**Computed values for crystals that contain manganese: maximum atomic spin moment, degree of spin polarisation near the Fermi level and density of states near the Fermi level**

For 15 crystals that contain manganese I ran LAK calculations in VASP 6.6.1. The table shows the resulting maximum atomic spin moment, degree of spin polarisation near the Fermi level and density of states near the Fermi level. The crystal structures come from a prior PBE relaxation. Calculations of this kind don't tell you whether all of these crystals can actually be made, and some of them exist only on paper.

```
crystal,structure,max. spin moment of an atom (μB),degree of spin polarisation (%),DOS within 0.2 eV of the Fermi level (states/eV per atom)
Mn2NiAuBi2,R3m,4.30,65.98,0.20
MnFeAs2O6,Cm,4.12,35.15,0.21
NaLiMn2Te4,Pm,4.31,97.10,0.27
MnPdAs,P-62m,4.12,59.22,0.28
Mn2AlP,P2_1,2.47,44.64,0.38
MgMnGe,P4/nmm,3.41,0.07,0.42
LaMnSi2,Cmcm,3.42,14.14,0.44
Mn2AlBi,Pmn2_1,3.73,45.00,0.53
NaLiMn2S4,Pm,4.02,100.00,0.53
Mn3SnC,Pm-3m,3.05,54.22,0.54
MnFeW2,P4/mmm,2.75,52.66,0.60
LaMnCo,Imma,3.41,15.44,0.64
MnFe2Co,R3m,3.01,47.02,0.64
MnFe2,Fmmm,3.22,55.40,0.72
MnCr2Fe,P4/mmm,2.60,37.57,0.92
```

Of all the entries, MnCr2Fe comes out with the highest density of states near the Fermi level (0.92 states/eV per atom), while the lowest density of states near the Fermi level belongs to Mn2NiAuBi2 (0.20 states/eV per atom). As a rough trend, the entries with a larger maximum atomic spin moment have a lower density of states near the Fermi level.

One case that doesn't fit is LaMnCo compared with Mn2AlP. The maximum atomic spin moment of LaMnCo is 3.41 μB and that of Mn2AlP is 2.47 μB, but the density of states near the Fermi level of LaMnCo (0.64 states/eV per atom) is higher than the 0.38 states/eV per atom of Mn2AlP. Taking only the 5 crystals that contain iron, the average density of states near the Fermi level is 0.62 states/eV per atom. The remaining crystals average 0.42 states/eV per atom.